# Table of density of states near the Fermi level and defect formation energy: point defects in crystals that contain bismuth

The table below lists the density of states near the Fermi level and defect formation energy of 15 point defects in crystals that contain bismuth, as calculated with PBEsol in VASP 6.6.1.

```
crystal,crystal structure,defect,DOS within 0.4 eV of the Fermi level (states/eV per atom),defect formation energy (eV)
TiNiBi2Se6,R3,"Ti-on-Bi antisite (site 2 of 2), cell of 30 atoms",0.46,-1.897
InBiSbAs,R3m,"Bi-on-As antisite, cell of 28 atoms",0.54,-0.041
PtBiTe,P2_13,"Te-on-Bi antisite, cell of 24 atoms",0.48,0.189
Pd3Bi2S2,R-3m,"Bi-on-S antisite, cell of 28 atoms",0.39,0.671
MgCuBi,half-Heusler,"Mg vacancy, cell of 23 atoms",0.22,0.840
Ga3Bi2As,Imm2,"Ga-on-As antisite, cell of 30 atoms",0.20,1.034
In2Au2BiSb,P-4m2,"In vacancy (site 2 of 2), cell of 23 atoms",0.43,1.084
Pt4Bi7Sb,R3,"Sb-on-Pt antisite (next to 6 Bi), cell of 24 atoms",0.41,1.841
NaBi,P4/mmm,"Bi interstitial, cell of 33 atoms",0.39,1.994
RuBiO3,R3c,"Ru-on-Bi antisite, cell of 30 atoms",0.57,2.119
GaBi,zinc blende,"Bi vacancy, cell of 31 atoms",0.39,2.268
CuBiTeO,P4/nmm,"Cu-on-Te antisite, cell of 32 atoms",0.22,2.426
In2Ni6BiSb,Pmm2,"In vacancy (site 1 of 2), cell of 29 atoms",0.68,2.750
Nb6BiSb,Pm-3,"Bi-on-Nb antisite, cell of 32 atoms",0.62,2.861
LaBi,rock salt,"La interstitial, cell of 33 atoms",0.30,4.669
```

In this table, defect formation energy and density of states near the Fermi level show no clear relation to each other. The mean density of states near the Fermi level is 0.54 states/eV per atom for the 5 crystals that contain antimony and 0.36 states/eV per atom for the rest of the table. The density of states near the Fermi level ranges from 0.20 states/eV per atom for the Ga-on-As antisite in Ga3Bi2As to 0.68 states/eV per atom for the In vacancy in In2Ni6BiSb.

The defect energies are for neutral defects, with atoms exchanged with the pure elements.